SIESTA calculations at the PBEsol level gave the densities of states near the Fermi level of 6 crystals that contain molybdenum shown in the table. Structural relaxation had been carried out beforehand with r2SCAN. The mean atomic mass depends only on the formula and is therefore not a calculated result.

| crystal | structure | DOS within 0.2 eV of the Fermi level (states/eV per atom) | mean atomic mass (u) |
|---|---|---|---|
| MoB2 | R-3m | 0.3 | 39 |
| VMo2Si5Ge | Cm | 0.3 | 51 |
| Al3Ru4Mo | I4/mmm | 0.4 | 73 |
| ZrHf2MoN4 | P4mm | 0.5 | 75 |
| MoP | Pnma | 0.5 | 63 |
| HfMoTe2Se2 | P2/m | 0.7 | 115 |

There is a tendency for the mean atomic mass to be higher in crystals whose density of states near the Fermi level is higher. One exception is MoP. Its density of states near the Fermi level is higher than that of Al3Ru4Mo (0.5 states/eV per atom against 0.4 states/eV per atom), but its mean atomic mass, 63 u, is lower than that of Al3Ru4Mo, 73 u.